Using PBEsol in Quantum ESPRESSO, we obtained the electron affinity, mean nearest-neighbour distance and band gap of 8 films that contain arsenic. The table shows them.

| crystal | crystal structure | film | electron affinity (eV) | mean nearest-neighbour distance (Å) | band gap (eV) |
|---|---|---|---|---|---|
| ScAsO4(110) | I4_1/amd | 4.8 Å | 4.6 | 1.78 | 3.258 |
| Al2AsP(11-20) | R3m | 9.9 Å | 4.7 | 2.37 | 0.763 |
| GaTlAsP(11-20) | P3m1 | 4.1 Å | 3.8 | 2.39 | 1.612 |
| AlGa3As3P(11-20) | R3m | 7.9 Å | 4.2 | 2.40 | 0.992 |
| GaInSbAs(11-20) | P3m1 | 4.3 Å | 3.7 | 2.50 | 1.488 |
| AlIn2As3(11-20) | P3m1 | 8.4 Å | 4.0 | 2.53 | 1.099 |
| In3SbAs2(110) | – | 13 Å, Sb at the surface | 4.2 | 2.64 | 0.300 |
| K4ZnAs2(11-20) | R-3m | 14.2 Å | 2.5 | 2.84 | 0.410 |

The largest mean nearest-neighbour distance in the table belongs to K4ZnAs2(11-20) (2.84 Å). The smallest mean nearest-neighbour distance belongs to ScAsO4(110) (1.78 Å). Mean nearest-neighbour distance and band gap mostly run in opposite directions. A larger mean nearest-neighbour distance usually comes with a smaller band gap. An exception is GaInSbAs(11-20). Its mean nearest-neighbour distance of 2.50 Å is larger than the 2.37 Å of Al2AsP(11-20). Its band gap of 1.488 eV is larger than the 0.763 eV of Al2AsP(11-20).